**Density of states near the Fermi level and basal-plane product of resistivity and mean free path of crystals that contain sulfur**

Here we give the density of states near the Fermi level and basal-plane product of resistivity and mean free path for 7 crystals that contain sulfur. These are calculated values, obtained with r2SCAN in the unnamed plane-wave code.

```
crystal          DOS within 0.2 eV of the Fermi level (states/eV per atom)  basal-plane product of resistivity and mean free path (×10⁻¹⁶ Ω m²)
TiAgS2 (P-3m1)                                                        0.65                                                                10.54
NbS (NiAs type)                                                       0.66                                                                 7.53
TiCuS2 (P-3m1)                                                        0.63                                                                 9.19
Hf2S (P6_3/mmc)                                                       0.41                                                                23.81
Sc2GeS (R-3m)                                                         0.22                                                                31.06
Sc3Sb2S (P-3m1)                                                       0.33                                                                20.19
HfS (NiAs type)                                                       0.28                                                                19.93
```

Crystals with a higher density of states near the Fermi level tend to have a smaller basal-plane product of resistivity and mean free path, though not without exceptions. The trend has exceptions. Hf2S has a higher density of states near the Fermi level than HfS (0.41 states/eV per atom against 0.28 states/eV per atom), yet its basal-plane product of resistivity and mean free path, 23.81 ×10⁻¹⁶ Ω m², is larger than that of HfS, 19.93 ×10⁻¹⁶ Ω m². At the two ends of the density of states near the Fermi level range stand NbS, at the top with 0.66 states/eV per atom, and Sc2GeS, at the bottom with 0.22 states/eV per atom.